## Table of computed band gap and volume per atom for crystals that contain carbon

This table collects the calculated band gap and volume per atom of 10 crystals that contain carbon. SIESTA 5.4.2 serves for all calculations, which use PBEsol+D3. Measured band gaps are usually larger than those that PBEsol+D3 gives.

```
crystal	structure	band gap (eV)	volume per atom (Å³)
Na2CO3	P6_3/mmc	3.369	11.9
SnH5CIBr2N2	Pm	1.094	17.6
SnH5CI2BrN2	Pm	0.733	18.3
Si4SnC5	I-4m2	1.010	11.4
Na3AgC2O6	P-6m2	1.555	11.9
CO2	P4_12_12	6.303	7.4
CaCdC2O6	R-3	3.623	11.6
Ge2CO6	C222	3.029	13.0
CO2	P3_121	5.971	7.1
Al2CS	P3m1	1.497	15.3
```

A larger band gap mostly goes with a smaller volume per atom in this set. Compared with Si4SnC5, Ge2CO6 has a larger band gap (3.029 eV against 1.010 eV), yet a larger volume per atom (13.0 Å³ against 11.4 Å³), contrary to the trend. The largest volume per atom belongs to SnH5CI2BrN2 (18.3 Å³) and the smallest volume per atom to CO2 (P3_121) (7.1 Å³). We split the table into the 6 crystals that contain oxygen and the others. Their mean volume per atom is 10.5 Å³ and 15.7 Å³, respectively.